For 6 crystals of space group Cc that contain tellurium, the lattice parameter c and shear modulus were calculated with PET-OMat-S using UPET 0.3.1. The results are given in the table below.

```
crystal,c (Å),shear modulus (GPa)
CdAg2SnTe3S,9.02,13
Cd3TeSeS,7.65,15
MgZnTeSe,7.42,19
ZnCdHgTe3,7.96,16
AlAgTeSe,7.20,17
InCuTeS,7.25,21
```

Crystals with a higher shear modulus generally had a smaller lattice parameter c, although the trend was not strict. The trend was broken by MgZnTeSe and AlAgTeSe: although the shear modulus was higher for MgZnTeSe (19 GPa) than for AlAgTeSe (17 GPa), the lattice parameter c of MgZnTeSe was larger, at 7.42 Å against 7.20 Å. The 3 crystals that contain cadmium had a mean lattice parameter c of 8.21 Å, compared with 7.29 Å for the remainder.